In this example, 10 films with (110) faces are compared. Their minimum direct gap and ionisation energy were calculated with LDA, using PySCF 2.15.1. The crystal structures used here had been relaxed beforehand with a different method, PBE.

| crystal | crystal structure | film | minimum direct gap (eV) | ionisation energy (eV) |
|---|---|---|---|---|
| InAs(110) | zinc blende | 13.1 Å | 0.398 | 4.95 |
| SnSeS(110) | Imma | 10.8 Å | 0.420 | 6.00 |
| AlP(110) | zinc blende | 5.8 Å | 0.471 | 5.90 |
| InP(110) | zinc blende | 10.5 Å | 0.900 | 5.45 |
| CaSe(110) | rock salt | 6.3 Å | 0.920 | 4.13 |
| BSb(110) | – | 8 Å, Sb at the surface | 1.030 | 5.06 |
| CdTe(110) | zinc blende | 11.7 Å | 1.209 | 5.43 |
| AlSb(110) | zinc blende | 13.2 Å | 1.270 | 5.01 |
| BAs(110) | zinc blende | 15.3 Å | 1.424 | 5.26 |
| BP(110) | zinc blende | 6.4 Å | 1.453 | 5.92 |

The minimum direct gap does not follow the ionisation energy in any clear way for the crystals listed here. The largest minimum direct gap in the table is found for BP(110) (1.453 eV), and the smallest minimum direct gap for InAs(110) (0.398 eV).